**Calculated transverse speed of sound and mean nearest-neighbour distance for crystals of space group R-3m**

The table below gives the transverse speed of sound and mean nearest-neighbour distance for 6 crystals of space group R-3m. All numbers come from SevenNet-0 calculations run in SevenNet.

```
crystal,transverse speed of sound (km/s),mean nearest-neighbour distance (Å)
CdPbSe2,1.6,2.9671
Cu3Ir,1.9,2.5950
Ca2AuBrO2,2.0,2.3172
YAl4N5,4.2,2.1054
CaTa4Sn3O14,3.2,2.0826
Ca3Ta4SnO14,3.6,2.0744
```

Most crystals with a higher transverse speed of sound show a smaller mean nearest-neighbour distance. This does not have to hold for every pair. Comparing YAl4N5 and CaTa4Sn3O14 shows an exception. The transverse speed of sound is higher for YAl4N5 (4.2 km/s) than for CaTa4Sn3O14 (3.2 km/s). The mean nearest-neighbour distance, however, is larger for YAl4N5 (2.1054 Å) than for CaTa4Sn3O14 (2.0826 Å). The highest transverse speed of sound in the table belongs to YAl4N5 (4.2 km/s). The lowest transverse speed of sound belongs to CdPbSe2 (1.6 km/s).